Listed below are outward shift of the neighbours, defect formation energy and maximum shift of a host atom of 9 point defects in crystals that contain cadmium. Every value was calculated with MACE-MPA-0+D3(BJ) using MACE 0.3.16.

| crystal | crystal structure | defect | mean outward shift of neighbours (Å) | defect formation energy (eV) | max. shift of a host atom (Å) |
|---|---|---|---|---|---|
| Cd2Hg2TeSe3 | Pm | Hg vacancy (next to 3 Se and 1 Te), cell of 31 atoms | -0.31 | 0.91 | 0.45 |
| Zn2CdHgS4 | Cm | Hg-on-Cd antisite, +1% biaxial strain in the (10-10) plane, cell of 32 atoms | 0.02 | 0.97 | 0.05 |
| Cd6TeS5 | P3m1 | Cd vacancy (site 3 of 6), cell of 35 atoms | -0.20 | 3.03 | 0.29 |
| MgZnCdO3 | Cm | O vacancy (next to 2 Cd, 1 Mg and 1 Zn), cell of 35 atoms | -0.15 | 3.63 | 0.39 |
| CdH2O2 | P-3m1 | O vacancy, −1.6% biaxial strain in the (0001) plane, cell of 44 atoms | -1.16 | 3.82 | 1.16 |
| Li4Cd2SiGeO8 | Pm | O vacancy (site 4 of 6), cell of 31 atoms | 0.08 | 4.20 | 0.27 |
| Zn3CdO4 | P3m1 | O vacancy (site 1 of 4), cell of 31 atoms | -0.19 | 4.45 | 0.39 |
| Cd2SnO4 | spinel | Cd vacancy, cell of 27 atoms | 0.08 | 4.74 | 0.17 |
| ZnIn4CdO8 | F-43m | In vacancy, cell of 27 atoms | 0.16 | 8.19 | 0.21 |

The maximum shift of a host atom and the outward shift of the neighbours tend to move in opposite directions: a crystal whose maximum shift of a host atom is larger usually has a smaller outward shift of the neighbours. The In vacancy in ZnIn4CdO8 runs against this: its maximum shift of a host atom is larger than that of the Hg-on-Cd antisite in Zn2CdHgS4 (0.21 Å against 0.05 Å), yet its outward shift of the neighbours, 0.16 Å, is larger than the 0.02 Å of the Hg-on-Cd antisite in Zn2CdHgS4.

Defect energies are given for neutral defects, with atoms exchanged with the pure elements.